### Density of states near the Fermi level, surface energy and work function results for films with (010) faces

The table below lists the density of states near the Fermi level, surface energy and work function of 10 films with (010) faces, calculated with PBEsol in Quantum ESPRESSO.

| crystal | crystal structure | film | DOS within 0.2 eV of the Fermi level (states/eV per atom) | surface energy (J/m²) | work function (eV) |
|---|---|---|---|---|---|
| AgAu2(010) | Immm | 4.1 Å | 0.3 | 1.210 | 5.186 |
| AgAu3(010) | C2/m | 5.7 Å | 0.4 | 1.241 | 4.845 |
| Al6Ni5Cu(010) | Cmmm | 18.3 Å | 0.4 | 1.792 | 4.782 |
| TcO2(010) | P2_1/c | 4.8 Å | 0.5 | 1.735 | 5.335 |
| TaNbB2(010) | Amm2 | 9.8 Å | 0.5 | 4.346 | 4.148 |
| TaNb2CN2(010) | Imm2 | 6.6 Å | 0.6 | 1.748 | 3.269 |
| Pd3P(010) | Pnma | 3.7 Å | 0.8 | 1.596 | 4.660 |
| W3Mo2(010) | Fmmm | 4.4 Å | 1.1 | 3.284 | 4.647 |
| Ta2NbCN2(010) | Amm2 | 4.6 Å | 1.1 | 3.636 | 4.455 |
| HfTa3(010) | Cmmm | 11.8 Å | 1.4 | 2.233 | 4.394 |

The upper end of the surface energy range was 4.346 J/m², for TaNbB2(010). The lower end was 1.210 J/m², for AgAu2(010). A higher surface energy mostly went together with a smaller work function. The trend did not hold for W3Mo2(010) compared with TaNb2CN2(010). Although W3Mo2(010) had the higher surface energy (3.284 J/m² versus 1.748 J/m²), its work function (4.647 eV) was larger than that of TaNb2CN2(010) (3.269 eV). The surface energy of TcO2(010) (1.735 J/m²) was close to that of TaNb2CN2(010) (1.748 J/m²), while the work function differed markedly, at 5.335 eV and 3.269 eV.